### Table of density, density of states near the Fermi level and formation energy for crystals of space group P-6m2

The table lists density, density of states near the Fermi level and formation energy for 9 crystals of space group P-6m2. I calculated every value with PBEsol, running GPAW.

| crystal | density (g/cm³) | DOS within 0.2 eV of the Fermi level (states/eV per atom) | formation energy (eV/atom) |
|---|---|---|---|
| NbCu6Mo | 9.22 | 0.892 | 0.2431 |
| HfTaWC | 15.36 | 0.868 | -0.1930 |
| Ti4InSnC2 | 6.39 | 0.371 | -0.7912 |
| LiAl7 | 2.49 | 0.379 | -0.0004 |
| ZrHfWC | 12.06 | 0.896 | -0.2390 |
| Cr4AlGaC2 | 6.31 | 0.806 | -0.2143 |
| Co6WMo | 11.77 | 0.795 | -0.1195 |
| CaAlSi | 2.42 | 0.339 | -0.3978 |
| Sc2AlSb3 | 5.48 | 0.320 | -0.5477 |

In terms of density, the range runs from 2.42 g/cm³ for CaAlSi up to 15.36 g/cm³ for HfTaWC. Broadly speaking, a crystal with a higher density also has a higher density of states near the Fermi level, but the pattern is not strict. HfTaWC and NbCu6Mo go the other way. The density is 15.36 g/cm³ for HfTaWC and 9.22 g/cm³ for NbCu6Mo, so higher for HfTaWC, but the density of states near the Fermi level of HfTaWC is lower, 0.868 states/eV per atom against 0.892 states/eV per atom. With 6.39 g/cm³ for Ti4InSnC2 and 6.31 g/cm³ for Cr4AlGaC2, the density is close, but the density of states near the Fermi level comes out at 0.371 states/eV per atom and 0.806 states/eV per atom respectively.